Minimum direct gaps of crystals that contain phosphorus

For this part of the report, 10 crystals that contain phosphorus were calculated with PBE+D3 in CP2K, and their minimum direct gaps are given in the table. The atomic positions and cell shapes came from an earlier relaxation with PBEsol. No calculation was needed for the mean atomic mass, as it was obtained from the formula of each crystal.

```
crystal            minimum direct gap (eV)  mean atomic mass (u)
Bi4PIO4 (C2/m)                         0.2                   106
Hg2P3Cl (C2/c)                         1.7                    88
InP (zinc blende)                      0.6                    73
GaIn5As2P4 (P1)                        0.4                    76
Na3PS4 (I-43m)                         2.2                    29
Al2InP3 (P3m1)                         1.9                    44
LuPO4 (I4_1/amd)                       6.1                    45
GaIn3As2P2 (Cm)                        0.2                    78
Al2GaInP4 (Amm2)                       1.4                    45
AlGa7P8 (P-4m2)                        1.6                    48
```

Crystals with a larger minimum direct gap tended to have a lower mean atomic mass. Hg2P3Cl and InP went against this. With 1.7 eV, Hg2P3Cl had a larger minimum direct gap than InP, which had 0.6 eV. Even so, the mean atomic mass of Hg2P3Cl, 88 u, was higher than that of InP, 73 u.

These calculations did not show whether all of these crystals can actually be made, and some of them exist only on paper.